**Density of states near the Fermi level and Fermi velocity for crystals of three elements**

We calculated the density of states near the Fermi level and Fermi velocity for 6 crystals of three elements with LDA in CP2K 2026.2, and the results are listed below. The crystal structures themselves come from an earlier relaxation with rev-vdW-DF2, a separate method. One column is different from the rest: the mean atomic mass follows from the formula and is not a calculated result.

```
crystal,structure,mean atomic mass (u),DOS within 0.2 eV of the Fermi level (states/eV per atom),mean Fermi velocity (×10⁵ m/s)
Mn2PI,P3m1,66.9,0.40,2.0
CrPI,R3m,70.0,0.62,2.4
ScBN2,Cmm2,20.9,0.24,3.3
CrCuTe2,P-4m2,92.7,0.59,3.3
MnNiSe2,R3m,67.9,0.50,3.6
BSbN2,Cmm2,40.1,0.36,4.9
```

Of all the crystals in the table, CrPI has the highest density of states near the Fermi level, 0.62 states/eV per atom, and ScBN2 has the lowest, 0.24 states/eV per atom. There is a tendency here: a higher mean atomic mass usually goes along with a higher density of states near the Fermi level. Here is one case that does not fit: the mean atomic mass is 92.7 u for CrCuTe2 and 70.0 u for CrPI, while the density of states near the Fermi level is 0.59 states/eV per atom for CrCuTe2 and 0.62 states/eV per atom for CrPI, so CrCuTe2 has the lower density of states near the Fermi level of the two.